**Results for elemental crystals: volume per atom and density**

The table lists the volume per atom and density of 10 elemental crystals. All values come from calculations with r2SCAN+D3(BJ) in VASP.

| crystal | structure | volume per atom (Å³) | density (g/cm³) |
|---|---|---|---|
| Cd | hcp | 21.2 | 8.8 |
| Br | Immm | 29.6 | 4.5 |
| Se | R-3m | 25.7 | 5.1 |
| In | R-3m | 26.2 | 7.3 |
| Se | C222_1 | 29.4 | 4.5 |
| Ag | R-3m | 16.9 | 10.6 |
| S | Pnnm | 25.6 | 2.1 |
| C | diamond | 5.6 | 3.5 |
| Zn | hcp | 14.1 | 7.7 |
| Te | P3_121 | 34.2 | 6.2 |

The density and the volume per atom show no clear relation in this table. Density follows from two quantities: the mean atomic mass and the volume per atom. Dividing the first, in u, by the second, in Å³, and multiplying by 1.6605 yields g/cm³. The volume per atom ranges from 5.6 Å³ for C to 34.2 Å³ for Te.